## Calculated density and lattice parameter c of crystals of space group Pmmm that contain tellurium

The table lists the density and lattice parameter c of 7 crystals of space group Pmmm that contain tellurium, calculated with PBEsol in SIESTA.

```
crystal      density (g/cm³)   c (Å)
Mg3SnTe2Se2            4.973  8.2570
Mg3CdTe2Se2            5.184  8.1684
SiGeSn2Te8             5.755  9.6583
Zr2SiGeTe8             5.804  9.7005
Mg3HgTe2Se2            5.913  8.2102
Mg3PtTe2Se2            6.212  8.0119
Hf2SiGeTe8             6.653  9.5678
```

A clear connection between the lattice parameter c and the density is not apparent in these data. At the ends of the range of the lattice parameter c stand Zr2SiGeTe8 (9.7005 Å) and Mg3PtTe2Se2 (8.0119 Å). A mean lattice parameter c of 8.1619 Å is obtained for the 4 crystals that contain selenium, compared with 9.6422 Å for the rest.